Below are the density, mean nearest-neighbour distance and formation energy of 8 crystals that contain tantalum. We calculated them with r2SCAN, using GPAW.

```
crystal     structure  density (g/cm³)  mean nearest-neighbour distance (Å)  formation energy (eV/atom)
TiTaAl6          C2/m            5.175                                 2.70                     -0.4122
Ta3Te4         P6_3/m            9.586                                 2.81                     -0.3618
TaVMoC2           R3m           10.182                                 2.11                     -0.4627
TaNbBi2            Cm           12.505                                 2.87                      0.3836
Ta3Nb3GaPt         R3           13.044                                 2.64                     -0.3167
Ta2MoN3           R32           13.104                                 2.20                     -1.0232
Ta2WN3             P3           14.528                                 2.06                     -0.9523
HfTaWC          P-6m2           15.074                                 2.38                     -0.2138
```

Here mean nearest-neighbour distance and formation energy mostly rise together. A larger mean nearest-neighbour distance usually comes with a higher formation energy. Compare TiTaAl6 and HfTaWC. TiTaAl6 has the larger mean nearest-neighbour distance, 2.70 Å against 2.38 Å. But its formation energy, -0.4122 eV/atom, is lower than the -0.2138 eV/atom of HfTaWC. The mean nearest-neighbour distance ranges from 2.06 Å for Ta2WN3 to 2.87 Å for TaNbBi2.